Bulk modulus, Poisson's ratio, transverse speed of sound and band gap of crystals of four elements

For 9 crystals of four elements, the bulk modulus, Poisson's ratio, transverse speed of sound and band gap were calculated with PBEsol, using CP2K 2026.2, and the results are collected in the following table.

```
crystal     structure  bulk modulus (GPa)  Poisson's ratio  transverse speed of sound (km/s)  band gap (eV)
HfTiSe2S2          C2                14.2             0.26                               1.3          1.210
Sr2CaAsBr3     P4/mmm                33.2             0.24                               2.3          1.254
Cd3TeSeS         P3m1                47.9             0.36                               1.6          0.000
InTlSeS           R3m                50.2             0.30                               1.8          0.000
La2NbCrGe6      P-3m1               104.7             0.23                               3.1          0.000
Ba2TaSnO6      P4/mmm               120.7             0.23                               3.3          0.000
NbWAsP3            Cm               171.6             0.24                               3.7          0.000
KLaHf2O6       P4/mmm               179.9             0.26                               3.6          3.377
NbCoIrRu         Pmmm               302.1             0.27                               3.4          0.000
```

Of the crystals listed, NbWAsP3 has the highest transverse speed of sound, at 3.7 km/s, and HfTiSe2S2 the lowest transverse speed of sound, at 1.3 km/s. A higher bulk modulus is, for the most part, accompanied by a higher transverse speed of sound. NbCoIrRu departs from this trend. Its bulk modulus is higher than that of NbWAsP3 (302.1 GPa against 171.6 GPa), yet its transverse speed of sound is lower (3.4 km/s against 3.7 km/s). The 3 crystals that contain selenium have a mean transverse speed of sound of 1.6 km/s, compared with 3.2 km/s for the remainder.